# Crystals that contain sodium compared by minimum direct gaps

This table gives minimum direct gaps for 6 crystals that contain sodium. None of these values are measured. They come from AM05 calculations carried out in Elk. Structural relaxation was done beforehand with PBEsol. Unlike the other columns, the mean atomic mass follows from the chemical formula and needs no calculation.

| crystal | minimum direct gap (eV) | mean atomic mass (u) |
|---|---|---|
| NaAlGe (half-Heusler) | 0.3 | 40.9 |
| K2Na2Br2O (I4/mmm) | 1.3 | 42.9 |
| K2Na2I2O (I4/mmm) | 1.6 | 56.3 |
| NaNbO3 (P4mm) | 2.6 | 32.8 |
| NaBrF2 (R-3m) | 3.1 | 35.2 |
| NaClF2 (R-3m) | 3.4 | 24.1 |

The mean atomic mass and the minimum direct gap tend to move in opposite directions here: a higher mean atomic mass usually comes with a smaller minimum direct gap. Compare K2Na2I2O with NaAlGe. Although K2Na2I2O has the higher mean atomic mass (56.3 u versus 40.9 u), its minimum direct gap of 1.6 eV is larger than the 0.3 eV of NaAlGe.